Calculations with PBE in GPAW 26.7.0 supplied the formation energy and minimum direct gap for the 9 crystals of space group P-3m1 listed here. Unlike the other columns, the mean atomic mass was not calculated but derived from each formula.

```
crystal     formation energy (eV/atom)  minimum direct gap (eV)  mean atomic mass (u)
Al2GaF9                          -3.17                     6.01                 24.56
Ba3Zr2HfO9                       -3.30                     3.48                 61.13
Ba2MgBr6                         -1.96                     3.31                 86.49
SrZrAl2O6                        -2.89                     2.45                 32.88
CaNb2Sn3O9                       -2.06                     2.12                 48.40
Lu2GaInO6                        -2.32                     1.05                 63.05
NaLiCu2Te2                       -0.51                     0.82                 68.70
CdPb2Se3                         -0.53                     0.55                127.29
Ge3TeS2                          -0.15                     0.17                 68.27
```

Crystals with a higher formation energy tend, on the whole, to have a smaller minimum direct gap. The trend fails for Ba2MgBr6 against Lu2GaInO6: Ba2MgBr6 leads in formation energy (-1.96 eV/atom against -2.32 eV/atom), but its minimum direct gap is larger (3.31 eV against 1.05 eV). Among these crystals, Al2GaF9 has the largest minimum direct gap, at 6.01 eV, and Ge3TeS2 the smallest, at 0.17 eV.